Table of mean nearest-neighbour distance, density of states near the Fermi level and work function, calculated with r2SCAN+D3(BJ) in the unnamed code, covering 6 films that contain nitrogen.

| crystal | crystal structure | film | mean nearest-neighbour distance (Å) | DOS within 0.2 eV of the Fermi level (states/eV per atom) | work function (eV) |
|---|---|---|---|---|---|
| Ti6NO2(11-20) | P-31m | 5.1 Å | 1.999 | 1.232 | 3.46 |
| TiMoN(110) | I4_1md | 5.9 Å | 1.970 | 0.857 | 3.47 |
| WMoN2(10-10) | P-3m1 | 9.8 Å | 2.109 | 0.371 | 4.31 |
| Sc2VN3(10-10) | P-3m1 | 13.3 Å | 2.071 | 0.368 | 2.93 |
| Sr2N(11-20) | R-3m | 9.5 Å | 2.424 | 0.350 | 2.19 |
| NbN(11-20) | NiAs type | 9.0 Å | 2.113 | 0.313 | 3.86 |

On the whole, crystals with a larger mean nearest-neighbour distance have a lower density of states near the Fermi level, though not without exception. Compare Ti6NO2(11-20) with TiMoN(110): Ti6NO2(11-20) has the larger mean nearest-neighbour distance (1.999 Å against 1.970 Å) but the higher density of states near the Fermi level (1.232 states/eV per atom against 0.857 states/eV per atom). Sr2N(11-20) has the largest mean nearest-neighbour distance, at 2.424 Å. TiMoN(110) has the smallest, at 1.970 Å.